We calculated the density of states near the Fermi level, distance to the site's neighbours and change in volume per atom of 18 niobium-doped crystals. The method was PBEsol, and the program was the unnamed code. The results are in the table.

```
crystal	crystal structure	defect	DOS within 0.4 eV of the Fermi level (states/eV per atom)	mean distance to neighbours (Å)	change in volume (%)
Ti2AlN	P6_3/mmc	Nb-doped, cell of 32 atoms	0.43	2.13	0.5
TiC	rock salt	Nb-doped, cell of 54 atoms	0.17	2.17	0.5
ZrHfN	Pmn2_1	Nb-doped, cell of 24 atoms	0.45	2.20	-1.2
WN	P6_3/mmc	Nb-doped, cell of 32 atoms	0.34	2.24	0.3
ZrB2	P6/mmm	Nb-doped, cell of 24 atoms	0.15	2.50	-1.4
TaAgS3	Cmcm	Nb-doped, cell of 30 atoms	0.08	2.55	0.0
W3MoSi8	P2/m	Nb-doped, cell of 24 atoms	0.18	2.62	0.9
WSi2	I4/mmm	Nb-doped, cell of 48 atoms	0.18	2.67	1.3
Ir	fcc	Nb-doped, cell of 36 atoms	0.91	2.72	0.5
VIr3	Cu3Au type	Nb-doped, cell of 32 atoms	0.62	2.72	0.9
Pt2W	Immm	Nb-doped, cell of 27 atoms	0.51	2.78	0.5
TiTaSi2	P-6m2	Nb-doped, cell of 36 atoms	0.50	2.80	0.0
TiAl	C2/m	Nb-doped, cell of 36 atoms	0.67	2.84	0.3
Ti	P6/mmm	Nb-doped, cell of 48 atoms	1.17	2.85	0.2
AgMo	P2_1/m	Nb-doped, cell of 32 atoms	0.56	2.86	0.3
Au	fcc	Nb-doped, cell of 27 atoms	0.49	2.86	0.2
Ti3Pd5	P4/mmm	Nb-doped, cell of 32 atoms	0.80	2.91	0.5
ZrPdAs	P-62m	Nb-doped, cell of 27 atoms	0.59	2.92	-0.7
```

We saw a tendency in the table. Where the distance to the site's neighbours was larger, the density of states near the Fermi level was mostly higher too. Nb-doped Au went against this. Its distance to the site's neighbours was larger than that of Nb-doped Ir (2.86 Å against 2.72 Å). Yet its density of states near the Fermi level was lower: 0.49 states/eV per atom against 0.91 states/eV per atom. By distance to the site's neighbours, Nb-doped Ti and Nb-doped AgMo were almost twins, with 2.85 Å and 2.86 Å. By density of states near the Fermi level they were not, with 1.17 states/eV per atom and 0.56 states/eV per atom.